Calculated values of mean nearest-neighbour distance and band gap for 9 crystals of space group I-4m2 that contain arsenic follow. Method: r2SCAN. Program: GPAW 26.7.0. Unlike the other columns, the mean atomic mass comes from the formula alone.

```
crystal     mean nearest-neighbour distance (Å)  mean atomic mass (u)  band gap (eV)
Ga2BSbAs2                                2.3571                 70.31            0.3
GaIn2Sb2As                               2.6663                102.97            0.0
Ga3As2P                                  2.4213                 65.00            1.4
Al2GaAsP2                                2.3908                 43.43            1.9
In3As2P                                  2.6047                 87.55            0.4
Al2GaSb2As                               2.5742                 73.69            0.8
In2BSb2As                                2.5105                 93.15            0.0
B3AsP2                                   1.9877                 28.22            1.3
Al3As2P                                  2.4224                 43.63            1.8
```

A higher mean atomic mass tends to go with a larger mean nearest-neighbour distance. Ga2BSbAs2 and Al3As2P run against the tendency. Ga2BSbAs2 has the higher mean atomic mass, 70.31 u against 43.63 u, yet the smaller mean nearest-neighbour distance, 2.3571 Å against 2.4224 Å. The mean nearest-neighbour distance is largest for GaIn2Sb2As and smallest for B3AsP2, at 2.6663 Å and 1.9877 Å. Not all of these crystals need be makeable. Calculations of this kind do not decide that, and some exist only on paper.